Calculations with PW91 in SIESTA yield the lattice parameter a and band gap of the 8 crystals of space group P-4m2 that contain phosphorus in the table. The mean atomic mass is not a result of the calculations but follows from the formula.

```
crystal     a (Å)  mean atomic mass (u)  band gap (eV)
Zn2HgSn3P6  4.116                 72.78          0.000
Ga2AsP      4.005                 61.34          0.727
InAuP2      4.527                 93.43          0.000
GaInP2      4.067                 61.62          0.721
AlInP2      4.062                 50.94          1.633
InBP2       3.625                 46.89          0.206
In2AsP      4.317                 83.88          0.000
B2PN        2.916                 16.65          0.564
```

At the extremes of lattice parameter a stand InAuP2 with 4.527 Å and B2PN with 2.916 Å. As a tendency, crystals whose lattice parameter a is larger also have a higher mean atomic mass. An exception is AlInP2: its lattice parameter a is larger than that of Ga2AsP (4.062 Å against 4.005 Å), yet its mean atomic mass is lower (50.94 u against 61.34 u).